Crystals of two elements: band gaps

I ran r2SCAN calculations in VASP 6.6.1 for 9 crystals of two elements, and the table collects their band gaps. Before these calculations, the structures had been relaxed with PBE+D3(BJ). Mean atomic masses are not from the calculations but from the formulas.

| crystal | structure | band gap (eV) | mean atomic mass (u) |
|---|---|---|---|
| MgCl2 | R-3m | 6.405 | 31.74 |
| BiF5 | I4/m | 2.364 | 50.66 |
| Al2S3 | P-3m1 | 1.399 | 30.03 |
| GaSe | R3m | 1.231 | 74.35 |
| Bi2Se3 | Pnma | 1.133 | 130.97 |
| ZnO | zinc blende | 1.096 | 40.69 |
| InSe | P-6m2 | 0.701 | 96.90 |
| Sb2Se3 | C2/m | 0.369 | 96.09 |
| BiSe | P-3m1 | 0.000 | 143.98 |

Crystals with a larger band gap mostly have a lower mean atomic mass, though not in every case. One exception is GaSe: its band gap is larger than that of ZnO (1.231 eV against 1.096 eV), yet its mean atomic mass is higher (74.35 u against 40.69 u). For the crystals that contain selenium, 5 in all, the band gap averages 0.687 eV. For the remaining ones it averages 2.816 eV.